### Table of formation energy and volume per atom for crystals that contain lanthanum

We calculated the formation energy and volume per atom of 6 crystals that contain lanthanum with MS2, using GPAW 26.7.0, and the results are given below. The mean atomic mass came from the formula, not from the calculations.

```
crystal     structure  formation energy (eV/atom)  mean atomic mass (u)  volume per atom (Å³)
LaB6            Pm-3m                      -0.566                  29.1                10.102
LaBe2N2Cl       P-6m2                      -0.848                  36.7                12.673
LaCeTa2S2        P4mm                      -0.766                 117.5                23.550
LaCeTa2SeS       P4mm                      -0.691                 125.3                24.576
LaCeTa2Se2       P4mm                      -0.611                 133.1                25.317
LaAg        CsCl type                      -0.222                 123.4                27.111
```

The volume per atom ranged from 10.102 Å³ for LaB6 to 27.111 Å³ for LaAg. Crystals with a higher mean atomic mass mostly had a larger volume per atom as well. A counterexample was LaCeTa2SeS compared with LaAg. Its mean atomic mass of 125.3 u exceeded the 123.4 u of LaAg, but its volume per atom of 24.576 Å³ was smaller than the 27.111 Å³ of LaAg. Averaged over the 3 crystals that contain tantalum, the volume per atom was 24.481 Å³, compared with 16.629 Å³ for the others.